The table below lists the bulk modulus, formation energy and effective electron mass of 14 crystals with the cubic perovskite structure, calculated with PBEsol in GPAW.

```
crystal,bulk modulus (GPa),formation energy (eV/atom),electron mass (mₑ)
CsCdF3,64.1,-2.4416,0.397
KPbBr3,21.6,-1.2899,0.185
KMnH3,48.9,0.0340,2.001
CsCdCl3,36.4,-1.5497,0.241
SrTiO3,186.2,-3.2352,0.552
YAlO3,215.5,-3.2764,0.442
CsBaI3,12.8,-1.8126,0.370
MgTiO3,194.4,-2.5767,0.312
CsCdBr3,29.8,-1.3862,0.146
CaTiO3,190.5,-3.1623,0.533
KMgF3,73.5,-3.2887,0.509
KCdF3,63.7,-2.3939,0.446
KPbCl3,25.2,-1.4434,0.242
SnSiO3,221.6,-1.8441,0.318
```

The bulk modulus and the formation energy mostly move in opposite directions here: when the bulk modulus is higher, the formation energy tends to be lower. Compare KMnH3 and CsBaI3: the bulk modulus is higher for KMnH3 (48.9 GPa, against 12.8 GPa), but the formation energy is higher (0.0340 eV/atom, against -1.8126 eV/atom).

SnSiO3 and KMgF3 go against the tendency as well: SnSiO3 has the higher bulk modulus (221.6 GPa against 73.5 GPa), yet its formation energy of -1.8441 eV/atom is higher than the -3.2887 eV/atom of KMgF3. Of all the crystals here, SnSiO3 has the highest bulk modulus (221.6 GPa), while CsBaI3 has the lowest (12.8 GPa).